The values in the following table are the minimum direct gap and maximum zone-centre phonon frequency without LO shift of 10 crystals with the Heusler structure. I obtained them from PBEsol calculations carried out in VASP.

```
crystal  minimum direct gap (eV)  max. phonon at Γ, no LO shift (cm⁻¹)
KNa2P                      0.979                                 168.4
Li2TlSb                    0.179                                 241.7
Cs2BrF                     4.764                                 108.2
CsK2P                      1.266                                 124.1
NaLi2Bi                    0.541                                 283.4
NaLi2P                     2.376                                 349.6
NaLi2Sb                    1.732                                 302.6
CsNa2As                    0.577                                 135.6
NaLi2As                    1.610                                 328.4
Ba2AuAs                    0.727                                 107.6
```

Of the crystals listed, Cs2BrF has the largest minimum direct gap, 4.764 eV, and Li2TlSb the smallest, 0.179 eV. The maximum zone-centre phonon frequency without LO shift does not follow the minimum direct gap in any clear way here. In the series NaLi2P 2.376 eV, NaLi2As 1.610 eV, NaLi2Sb 1.732 eV, NaLi2Bi 0.541 eV a single element descends its group, and the minimum direct gap rises at some steps and falls at others.